### Silicon-doped crystals: calculated change in volume per atom and distance to the site's neighbours

For 12 silicon-doped crystals, we calculated the change in volume per atom and distance to the site's neighbours with GFN1-xTB, using tblite. The results are given below.

\begin{tabular}{lrrrr}
\hline
crystal & crystal structure & defect & change in volume (\%) & mean distance to neighbours (Å) \\
\hline
Ga3InP4 & R3m & Si-doped, +3\% biaxial strain in the (0001) plane, cell of 32 atoms & -0.138 & 2.292 \\
Al3Ga3As4P2 & P3m1 & Si-doped, cell of 36 atoms & 0.587 & 2.327 \\
Rh & fcc & Si-doped, cell of 27 atoms & -0.044 & 2.655 \\
AlGa2As3 & P3m1 & Si-doped, cell of 36 atoms & 1.243 & 2.381 \\
Al2GaP3 & Imm2 & Si-doped, −2\% biaxial strain in the (100) plane, cell of 30 atoms & 1.123 & 2.274 \\
In2AsP & R3m & Si-doped, cell of 28 atoms & -2.202 & 2.286 \\
C & P6\_3/mmc & Si-doped, cell of 36 atoms & 4.151 & 1.799 \\
YGa6InN8 & P-42m & Si-doped, cell of 32 atoms & -0.295 & 1.777 \\
Ge3Sn & R3m & Si-doped, +0.5\% biaxial strain in the (0001) plane, cell of 28 atoms & -0.209 & 2.477 \\
Al2Ga2InAs5 & R3m & Si-doped, cell of 30 atoms & -0.118 & 2.356 \\
Ga2O3 & C2/m & Si-doped, cell of 30 atoms & 1.913 & 1.661 \\
Al3BAs4 & Amm2 & Si-doped, cell of 32 atoms & 2.542 & 2.414 \\
\hline
\end{tabular}

The distance to the site's neighbours is largest for Si-doped Rh (2.655 Å) and smallest for Si-doped Ga2O3 (1.661 Å). The distance to the site's neighbours and the change in volume per atom show no clear relation in this set. Although their distance to the site's neighbours is almost equal, at 1.799 Å for Si-doped C and 1.777 Å for Si-doped YGa6InN8, the two differ clearly in change in volume per atom: 4.151 % against −0.295 %.